Calculated Young's modulus, density and transverse speed of sound of crystals of space group C2/m that contain carbon

Calculated values of the Young's modulus, density and transverse speed of sound are reported for 8 crystals of space group C2/m that contain carbon. UPET 0.3.1 was used throughout, with PET-OMat-S as the method.

```
crystal    Young's modulus (GPa)  density (g/cm³)  transverse speed of sound (km/s)
Ti3CN2                       433             5.18                             5.861
Zr2TaMoC4                    439             8.93                             4.477
ZrHf2C2N                     414            10.83                             3.976
Ta4NbCrC4                    336            12.18                             3.299
HfTa2NbC4                    449            12.23                             3.855
Hf6C5                        363            12.45                             3.478
Hf3CN2                       393            13.31                             3.458
Ta5WC6                       450            14.48                             3.495
```

Among the crystals considered, Ti3CN2 has the highest transverse speed of sound, at 5.861 km/s, while the lowest transverse speed of sound, 3.299 km/s, is obtained for Ta4NbCrC4. A tendency for the transverse speed of sound to be lower in crystals whose density is higher can be seen in the table. A deviation is observed for Ta5WC6 compared with Ta4NbCrC4. Its density is higher (14.48 g/cm³ against 12.18 g/cm³), but its transverse speed of sound (3.495 km/s) is higher than that of Ta4NbCrC4 (3.299 km/s).